## The density, maximum atomic spin moment and band gap of crystals that contain barium

The following table gives calculated density, maximum atomic spin moment and band gap for 9 crystals that contain barium. The calculations used PBEsol as implemented in VASP.

```
crystal                density (g/cm³)  max. spin moment of an atom (μB)  band gap (eV)
Ba2Mn2As2O (P6_3/mmc)             5.58                              4.09            0.0
Ba2Mn2Sb2O (P6_3/mmc)             5.83                              4.05            0.0
Ba2CaFeO4 (Pmmm)                  5.38                              2.91            0.0
BaSrMn2O6 (P-6m2)                 5.55                              2.68            0.0
BaCoWSnO6 (F-43m)                 7.83                              2.60            0.0
BaMoAsPO8 (Cm)                    4.43                              1.62            0.0
BaLi9Co2 (P6/mmm)                 2.39                              1.37            0.0
BaCo2P2 (I4/mmm)                  6.09                              0.31            0.0
Ba2TiRuO6 (Pmm2)                  6.85                              0.20            0.0
```

The density is highest for BaCoWSnO6, with 7.83 g/cm³, and lowest for BaLi9Co2, with 2.39 g/cm³. The density does not follow the maximum atomic spin moment in any evident manner here.

Calculations of this kind do not establish whether all of these crystals can be synthesized, and some of them exist only as theoretical structures.